**Formation energy and volume per atom, crystals that contain lanthanum**

Calculated formation energy and volume per atom for 11 crystals that contain lanthanum. Method revPBE, program SIESTA. Note on mean atomic mass: derived from the formula only.

| crystal | formation energy (eV/atom) | mean atomic mass (u) | volume per atom (Å³) |
|---|---|---|---|
| LaInSb (I4_1md) | -0.58 | 125 | 32.697 |
| LaYAl2O6 (R32) | -3.27 | 38 | 10.980 |
| La5Pb3 (P6_3/mcm) | -0.55 | 165 | 36.709 |
| LaAgO3 (cubic perovskite) | -1.39 | 59 | 14.200 |
| La5Sn3 (P6_3/mcm) | -0.69 | 131 | 35.563 |
| LaMgAlAu (F-43m) | -0.47 | 97 | 23.685 |
| LaYTi2O6 (Fm-3m) | -3.02 | 42 | 12.305 |
| CaLa2CrO6 (R-3) | -2.82 | 47 | 13.726 |
| LaPb3 (Cu3Au type) | -0.41 | 190 | 32.435 |
| LaScO3 (cubic perovskite) | -3.30 | 46 | 13.768 |
| LaTi2TaO8 (I-4m2) | -2.99 | 45 | 13.585 |

Crystals with a higher mean atomic mass mostly have a higher formation energy as well. La5Sn3 vs LaMgAlAu: the mean atomic mass of La5Sn3 is higher (131 u vs 97 u), its formation energy lower (-0.69 eV/atom vs -0.47 eV/atom). Contrary to the trend. LaPb3 has the highest formation energy in the table, -0.41 eV/atom. LaScO3 has the lowest, -3.30 eV/atom.